The table below lists the maximum zone-centre phonon frequency without LO shift, Young's modulus and formation energy of 11 crystals that contain magnesium, all of which were calculated with PBE+D3(BJ) in VASP.

| crystal | structure | max. phonon at Γ, no LO shift (cm⁻¹) | Young's modulus (GPa) | formation energy (eV/atom) |
|---|---|---|---|---|
| Li2MgO2 | P-3m1 | 616.96 | 220.86 | −2.3329 |
| Mg2Br3Cl | P2/m | 321.55 | 29.17 | −1.7953 |
| Mg2CdCl6 | C2/m | 347.81 | 29.76 | −1.7198 |
| MgZnCl4 | P2/m | 330.03 | 31.65 | −1.5868 |
| CaMg2I6 | C2/m | 246.57 | 23.73 | −1.5533 |
| MgZnH4O4 | P2/m | 3719.90 | 93.63 | −1.4895 |
| MgAl2Se2S2 | R-3m | 575.76 | 52.87 | −1.1313 |
| MgSiN2 | R3m | 1048.96 | 212.42 | −0.9540 |
| MgHgI4 | P-4m2 | 299.25 | 14.24 | −0.9153 |
| Mg2PCl | R3m | 405.87 | 31.24 | −0.8515 |
| Mg2AsBr | R3m | 339.88 | 27.96 | −0.7466 |

Among these crystals, Li2MgO2 has the highest Young's modulus, at 220.86 GPa, while MgHgI4 has the lowest, at 14.24 GPa. There is a general tendency for the Young's modulus to be higher where the maximum zone-centre phonon frequency without LO shift is higher, even if not every crystal follows it. Against this trend, Mg2CdCl6 combines a higher maximum zone-centre phonon frequency without LO shift than MgZnCl4 (347.81 cm⁻¹ versus 330.03 cm⁻¹) with a Young's modulus that is lower (29.76 GPa versus 31.65 GPa).